We start with 10 point defects in crystals that contain zinc. Their substitution energy, maximum gap near the Fermi level and maximum atomic spin moment were calculated with r2SCAN in the unnamed plane-wave code, and the table shows the results.

| crystal | crystal structure | defect | substitution energy (eV) | max. gap near the Fermi level (eV) | max. spin moment of an atom (μB) |
|---|---|---|---|---|---|
| ZnS | zinc blende | Pt-doped, cell of 32 atoms | 3.4 | 1.39 | 0.9 |
| Mg2ZnO3 | P-3m1 | Cu-doped, cell of 48 atoms | 5.0 | 1.77 | 0.6 |
| ScZnAlO4 | R3m | Cu-doped, −3% biaxial strain in the (0001) plane, cell of 28 atoms | 2.6 | 2.60 | 0.6 |
| ZnCN2 | I-42d | Ga-doped, cell of 32 atoms | 3.7 | 2.09 | 0.6 |
| Cu2ZnSnS4 | I-42m | Ru-doped, cell of 32 atoms | 1.1 | 0.34 | 1.8 |
| ZnGeN2 | Pna2_1 | Cu-doped, cell of 32 atoms | 2.3 | 1.40 | 0.6 |
| MgZnO2 | P-4m2 | Ag-doped, cell of 32 atoms | 6.6 | 1.43 | 0.3 |
| ZnO | wurtzite | N-doped, cell of 36 atoms | 4.8 | 0.95 | 0.3 |
| Zn4SiSnO8 | F-43m | N-doped, cell of 56 atoms | 4.8 | 1.37 | 0.4 |
| ZnH2O2 | – | Ni-doped, sheet, cell of 45 atoms | 0.8 | 2.33 | 1.7 |

A higher substitution energy and a smaller maximum atomic spin moment tend to go together in these crystals, even if not every crystal fits the pattern. One exception is worth pointing out: Pt-doped ZnS has a higher substitution energy than Cu-doped ZnGeN2 (3.4 eV against 2.3 eV), but its maximum atomic spin moment is larger, 0.9 μB compared with 0.6 μB.

The defect energies in this report are for neutral defects, with atoms exchanged with the pure elements.